### Table of maximum shift of a host atom, maximum gap near the Fermi level and outward shift of the neighbours for selenium vacancies

The table below lists the maximum shift of a host atom, maximum gap near the Fermi level and outward shift of the neighbours of 8 selenium vacancies, all of which I calculated with PBE+D3(BJ) in the unnamed plane-wave code.

| crystal | crystal structure | defect | max. shift of a host atom (Å) | max. gap near the Fermi level (eV) | mean outward shift of neighbours (Å) |
|---|---|---|---|---|---|
| MoSeS | P-6m2 | Se vacancy, cell of 23 atoms | 0.063 | 0.339 | -0.049 |
| Mo4SeS7 | P3m1 | Se vacancy, cell of 47 atoms | 0.057 | 0.225 | -0.047 |
| Mo4Se5S3 | Cm | Se vacancy (site 5 of 5), cell of 23 atoms | 0.067 | 0.207 | -0.045 |
| InSe | R3m | Se vacancy (site 2 of 2), −0.5% biaxial strain in the (0001) plane, cell of 27 atoms | 0.380 | 0.639 | -0.332 |
| W2Se3S | P3m1 | Se vacancy (site 1 of 3), cell of 23 atoms | 0.096 | 0.580 | -0.076 |
| WMo3Se8 | P-6m2 | Se vacancy (site 1 of 4), cell of 35 atoms | 0.088 | 0.728 | -0.078 |
| WMoSe2S2 | P3m1 | Se vacancy (site 2 of 4), cell of 35 atoms | 0.068 | 0.339 | -0.060 |
| AlInSe2 | Cm | Se vacancy (site 1 of 6), cell of 35 atoms | 0.621 | 0.840 | 0.380 |

When I compared the maximum gap near the Fermi level with the maximum shift of a host atom, a larger maximum gap near the Fermi level was most of the time linked to a larger maximum shift of a host atom. An example that breaks the pattern is the Se vacancy in MoSeS compared with the Se vacancy in Mo4Se5S3. Its maximum gap near the Fermi level (0.339 eV) is larger than that of the Se vacancy in Mo4Se5S3 (0.207 eV), and still its maximum shift of a host atom (0.063 Å) is smaller than the 0.067 Å of the Se vacancy in Mo4Se5S3.